# Crystals that contain scandium: band gap, density and volume per atom

This page lists the band gap, density and volume per atom of 7 crystals that contain scandium. I calculated all values with PBE+U in the unnamed code.

```
crystal                   band gap (eV)  density (g/cm³)  volume per atom (Å³)
LuSc (WC type)                      0.0             6.80                26.864
ScCd (CsCl type)                    0.0             5.88                22.234
Mg3Sc (Cu3Au type)                  0.0             2.12                23.053
CaMg4Sc (F-43m)                     0.0             1.96                25.703
ScGaCu2O4 (P-3m1)                   1.5             5.16                12.310
YScO3 (cubic perovskite)            2.4             4.68                12.903
ScAlCu2O4 (P-3m1)                   2.5             4.63                11.786
```

As a rule, the larger the band gap, the smaller the volume per atom, although the trend is not strict. One exception is YScO3: its band gap is larger than that of ScGaCu2O4 (2.4 eV against 1.5 eV), yet its volume per atom is larger (12.903 Å³ against 12.310 Å³).